# Results for films with (100) faces that contain arsenic: work function, net spin moment per atom and density of states near the Fermi level

The work function, net spin moment per atom and density of states near the Fermi level of 6 films with (100) faces that contain arsenic were computed with PBE. GPAW was used for all runs, and the table shows the results. The crystal structures were relaxed beforehand with another method, PBEsol.

<table>
<tr><th>crystal</th><th>crystal structure</th><th>film</th><th>work function (eV)</th><th>net moment per atom (μB)</th><th>DOS within 0.2 eV of the Fermi level (states/eV per atom)</th></tr>
<tr><td>MnAs(100)</td><td>Pnma</td><td>10.8 Å</td><td>4.758</td><td>1.225</td><td>0.536</td></tr>
<tr><td>Fe2As(100)</td><td>P4/nmm</td><td>8.9 Å</td><td>4.572</td><td>1.301</td><td>0.909</td></tr>
<tr><td>Mn3CuAs2(100)</td><td>–</td><td>7 Å, Cu at the surface</td><td>4.341</td><td>1.313</td><td>0.669</td></tr>
<tr><td>MnCuAs(100)</td><td>P4/nmm</td><td>7.1 Å</td><td>4.301</td><td>1.037</td><td>0.625</td></tr>
<tr><td>Mn3FeAs2(100)</td><td>–</td><td>7 Å, Fe at the surface</td><td>4.255</td><td>1.672</td><td>0.812</td></tr>
<tr><td>Mn2As(100)</td><td>–</td><td>7 Å, Mn at the surface</td><td>4.067</td><td>1.720</td><td>0.706</td></tr>
</table>

Crystals with a larger work function mostly have a smaller net spin moment per atom. Fe2As(100) and MnCuAs(100) go against this. Fe2As(100) has a larger work function (4.572 eV against 4.301 eV), yet its net spin moment per atom is larger (1.301 μB against 1.037 μB). The largest net spin moment per atom belongs to Mn2As(100), at 1.720 μB. The smallest belongs to MnCuAs(100), at 1.037 μB.